Films with (110) faces: density of states near the Fermi level and work function

This table covers 16 films with (110) faces. Their density of states near the Fermi level and work function were calculated in GPAW at the PBEsol level.

| crystal | crystal structure | film | DOS within 0.2 eV of the Fermi level (states/eV per atom) | work function (eV) |
|---|---|---|---|---|
| Ca(110) | fcc | 5.8 Å | 1.625 | 2.85 |
| Ti(110) | fcc | 8.6 Å | 1.512 | 3.36 |
| AlCoPtIr(110) | – | 8 Å, Pt at the surface | 1.215 | 5.59 |
| RhPb(110) | CsCl type | 11.7 Å | 0.918 | 4.25 |
| TiZnFe2Sb2(110) | – | 8 Å, Zn at the surface | 0.916 | 4.25 |
| Al4Ni3Pt(110) | P4/mmm | 4.1 Å | 0.672 | 4.90 |
| ZnGaNi2(110) | P4/mmm | 10.1 Å | 0.564 | 4.85 |
| NiGe(110) | Pnma | 5.8 Å | 0.551 | 4.56 |
| Li2InPd(110) | F-43m | 6.7 Å | 0.514 | 3.80 |
| Al5Ni2(110) | – | 10 Å, Ni at the surface | 0.498 | 4.59 |
| Al2Cu(110) | Pmmm | 4.3 Å | 0.494 | 4.44 |
| BeNi(110) | CsCl type | 7.3 Å | 0.478 | 5.21 |
| La3InCu6Pd2(110) | – | 7 Å, Pd at the surface | 0.466 | 3.16 |
| Al2GaPt3(110) | – | 13 Å, Ga at the surface | 0.378 | 4.80 |
| Zn2AgAu(110) | Heusler | 6.6 Å | 0.368 | 4.75 |
| BaInCuH6(110) | F-43m | 8.1 Å | 0.189 | 3.81 |

Of all entries, AlCoPtIr(110) has the largest work function, at 5.59 eV, and Ca(110) the smallest, at 2.85 eV. Within this set, density of states near the Fermi level and work function appear unrelated. Mean work function: 5.10 eV for the 3 crystals that contain platinum, 4.14 eV for the others.